Table of maximum zone-centre phonon frequency without LO shift, volume per atom and density for crystals of space group I-42d

For 13 crystals of space group I-42d, the table reports the maximum zone-centre phonon frequency without LO shift, volume per atom and density as calculated with MACE-MPA-0 in MACE. The mean atomic mass does not come from the calculations. It follows from the formula.

| crystal | max. phonon at Γ, no LO shift (cm⁻¹) | volume per atom (Å³) | density (g/cm³) | mean atomic mass (u) |
|---|---|---|---|---|
| InCuSe2 | 197.5 | 25.428 | 5.5 | 84.08 |
| ZnSnSb2 | 186.2 | 32.189 | 5.5 | 106.90 |
| MgGeBi2 | 220.8 | 35.295 | 6.1 | 128.72 |
| CdSiAs2 | 340.3 | 24.797 | 4.9 | 72.58 |
| Al2CO | 815.1 | 11.477 | 3.0 | 20.49 |
| LiInSe2 | 332.9 | 26.933 | 4.3 | 69.93 |
| AuBS2 | 471.2 | 16.277 | 6.9 | 67.97 |
| LiCuH2 | 1371.5 | 8.724 | 3.5 | 18.13 |
| ZrSe2 | 221.2 | 36.751 | 3.8 | 83.06 |
| GaAuS2 | 304.4 | 21.799 | 6.3 | 82.70 |
| Al2CS | 644.3 | 15.078 | 2.7 | 24.51 |
| AgInTe2 | 152.9 | 35.090 | 5.7 | 119.47 |
| AlAuSe2 | 322.3 | 24.921 | 6.4 | 95.47 |

The mean atomic mass and the maximum zone-centre phonon frequency without LO shift mostly run in opposite directions: a higher mean atomic mass usually comes with a lower maximum zone-centre phonon frequency without LO shift. MgGeBi2 runs against this trend. Its mean atomic mass is higher than that of ZnSnSb2 (128.72 u against 106.90 u), yet its maximum zone-centre phonon frequency without LO shift is higher (220.8 cm⁻¹ against 186.2 cm⁻¹).